**The formation energy and lattice parameter a of crystals of space group P-3m1 that contain nitrogen**

What follows is a table of 16 crystals of space group P-3m1 that contain nitrogen with their formation energy and lattice parameter a, each value calculated with LDA in VASP 6.6.1. These calculations do not settle whether each of these crystals can be made, and some of them exist only on paper.

| crystal | formation energy (eV/atom) | a (Å) |
|---|---|---|
| VCrMo2N4 | -1.032 | 2.7795 |
| WMo3N4 | -0.778 | 2.8205 |
| Ti4V2CN | -0.675 | 2.8840 |
| Al5InN6 | -1.290 | 2.9115 |
| Ti4Nb2CN | -0.778 | 2.9247 |
| Ti4Ta2CN | -0.788 | 2.9262 |
| Ti3CN2 | -1.776 | 2.9775 |
| HfTi3AlN3 | -1.780 | 2.9949 |
| Ga5InN6 | -0.278 | 3.0105 |
| TiNb2N3 | -1.590 | 3.0292 |
| HfNb2N3 | -1.613 | 3.1143 |
| Zr2TiN3 | -2.147 | 3.1306 |
| Hf2CN | -1.486 | 3.1445 |
| Sc5InN6 | -1.921 | 3.1666 |
| Zr2MoN3 | -1.626 | 3.1676 |
| Zr3CN2 | -1.796 | 3.2359 |

The formation energy and the lattice parameter a broadly run against each other here, so that a higher formation energy usually comes with a smaller lattice parameter a. An example that does not follow the pattern is Ga5InN6, whose formation energy of -0.278 eV/atom exceeds the -1.032 eV/atom of VCrMo2N4, while the lattice parameter a of Ga5InN6 (3.0105 Å) is larger than that of VCrMo2N4 (2.7795 Å). The same happens with Hf2CN and HfTi3AlN3. At -1.486 eV/atom, Hf2CN has a higher formation energy than HfTi3AlN3 (-1.780 eV/atom), but its lattice parameter a (3.1445 Å) is still larger than that of HfTi3AlN3 (2.9949 Å). With each step down the group for the one element that changes, the formation energy decreases, as the series Ti4V2CN -0.675 eV/atom, Ti4Nb2CN -0.778 eV/atom, Ti4Ta2CN -0.788 eV/atom shows. The formation energy ranges from -2.147 eV/atom for Zr2TiN3 up to -0.278 eV/atom for Ga5InN6.